# Computed density and elastic constant C44 across crystals of space group P3m1 that contain lead

The density and elastic constant C44 of 9 crystals of space group P3m1 that contain lead follow, all computed in VASP with PBEsol.

| crystal | density (g/cm³) | C44 (GPa) |
|---|---|---|
| Ag2PbAsI | 7.762 | 12.7 |
| Pb4TeSeS2 | 6.399 | 10.1 |
| CaPb2SbP | 6.781 | 12.6 |
| MgSnPbSe3 | 6.459 | 40.7 |
| Zr2HfPb3O9 | 8.671 | 48.4 |
| ZnPbAsP | 6.356 | 14.5 |
| MgSnPbTe3 | 6.713 | 34.3 |
| CdAu3Pb | 14.063 | 20.2 |
| Si2PbC3 | 6.522 | 93.4 |

Of all entries, CdAu3Pb has the highest density, 14.063 g/cm³, and ZnPbAsP the lowest, 6.356 g/cm³. The table shows no consistent connection between density and elastic constant C44.